Computed basal-plane thermal expansion coefficient at 300 K, minimum direct gap, Young's modulus and elastic constant C11 for crystals of space group P6_3/mmc

For 14 crystals of space group P6_3/mmc, the basal-plane thermal expansion coefficient at 300 K, minimum direct gap, Young's modulus and elastic constant C11 were calculated with PBEsol using VASP, and the results are collected below.

```
crystal  basal-plane thermal expansion coefficient at 300 K (×10⁻⁶/K)  minimum direct gap (eV)  Young's modulus (GPa)  C11 (GPa)
InAgO2                                                            8.3                      1.0                     88      170.8
LiNbS2                                                            7.8                      1.6                    153      204.6
GaCuO2                                                            9.2                      1.6                    166      244.9
ScAuO2                                                            8.9                      1.9                    119      209.7
KNbO2                                                             7.0                      1.5                    240      322.0
CoAgO2                                                            6.9                      0.4                    157      308.9
NaNbSe2                                                           9.3                      1.2                    106      138.0
Li3P                                                             23.6                      2.0                     84      103.7
Li3Sb                                                            20.9                      1.8                     59       77.0
KZnSb                                                             8.6                      0.6                     48       89.4
ScAgO2                                                            9.9                      2.7                    110      210.7
KLiTe                                                            21.6                      2.4                     34       48.7
SrLiP                                                            18.8                      1.4                     93      109.7
GaInO3                                                            7.5                      1.8                    201      278.9
```

Crystals with a higher elastic constant C11 tend to have a smaller basal-plane thermal expansion coefficient at 300 K. The trend does not hold for ScAgO2 and KZnSb, among others: ScAgO2 has the higher elastic constant C11 of the two (210.7 GPa against 89.4 GPa) but a larger basal-plane thermal expansion coefficient at 300 K (9.9 ×10⁻⁶/K against 8.6 ×10⁻⁶/K). Values of basal-plane thermal expansion coefficient at 300 K range from 6.9 ×10⁻⁶/K for CoAgO2 to 23.6 ×10⁻⁶/K for Li3P.